Scope: 9 crystals of space group Amm2 that contain oxygen. Quantities: mean nearest-neighbour distance, density and formation energy. All were calculated with rev-vdW-DF2 in VASP.

| crystal | mean nearest-neighbour distance (Å) | density (g/cm³) | formation energy (eV/atom) |
|---|---|---|---|
| InTlH2O2 | 1.451 | 6.3 | -0.78 |
| CrTeO6 | 1.768 | 4.3 | -1.19 |
| MoSeO6 | 1.782 | 4.3 | -1.10 |
| MgCu3O4 | 1.947 | 5.0 | -1.10 |
| VSn2SbO6 | 1.971 | 5.3 | -1.71 |
| W3Se4O5 | 2.030 | 5.9 | -1.09 |
| NbSn2SbO6 | 2.036 | 5.5 | -1.83 |
| TaSn2SbO6 | 2.046 | 6.4 | -1.87 |
| MgSnO2 | 2.115 | 5.2 | -1.86 |

Sorting by formation energy roughly reverses the order by mean nearest-neighbour distance. A higher formation energy mostly means a smaller mean nearest-neighbour distance. The trend fails for W3Se4O5 and CrTeO6. Of the two, W3Se4O5 has the higher formation energy, at -1.09 eV/atom against -1.19 eV/atom. Yet its mean nearest-neighbour distance of 2.030 Å is larger than the 1.768 Å of CrTeO6. The mean nearest-neighbour distance of MgSnO2 is the largest in the set (2.115 Å). The mean nearest-neighbour distance of InTlH2O2 is the smallest (1.451 Å).

Not every crystal here is known to be possible to make. Some exist only on paper. Calculations of this kind do not settle that.